## Films that contain selenium compared by band gap, ionisation energy and electron affinity

Computed with r2SCAN+D4 (VASP 6.6.1): band gap, ionisation energy and electron affinity for 8 films that contain selenium. Relaxation was done separately, with PBE.

```
crystal             crystal structure                    film  band gap (eV)  ionisation energy (eV)  electron affinity (eV)
Zn4HgTeSe4(100)                  Imm2                   4.2 Å            2.0                     5.7                     3.7
Cd2SeS(11-20)                    P3m1                   8.6 Å            2.1                     6.3                     4.2
Cd5Se2S3(11-20)                  R-3m                   4.0 Å            1.4                     5.6                     4.2
HgCdSe2(11-20)                   P3m1                   6.6 Å            1.6                     6.0                     4.3
LiGaSe2(11-20)                      –  8 Å, Se at the surface            1.7                     6.0                     4.3
Cd3Te2Se(010)                    Imm2                  20.6 Å            1.3                     5.6                     4.3
Li2Ga2TeSe3(11-20)                  –  8 Å, Te at the surface            1.6                     5.9                     4.3
CdSe(110)                 zinc blende                  11.0 Å            1.6                     6.0                     4.4
```

Where the ionisation energy is higher, the band gap is mostly larger as well. HgCdSe2(11-20) and Zn4HgTeSe4(100) go against this: HgCdSe2(11-20) has the higher ionisation energy (6.0 eV vs 5.7 eV), yet its band gap is smaller (1.6 eV vs 2.0 eV). Cd2SeS(11-20) has the largest band gap (2.1 eV), Cd3Te2Se(010) the smallest (1.3 eV).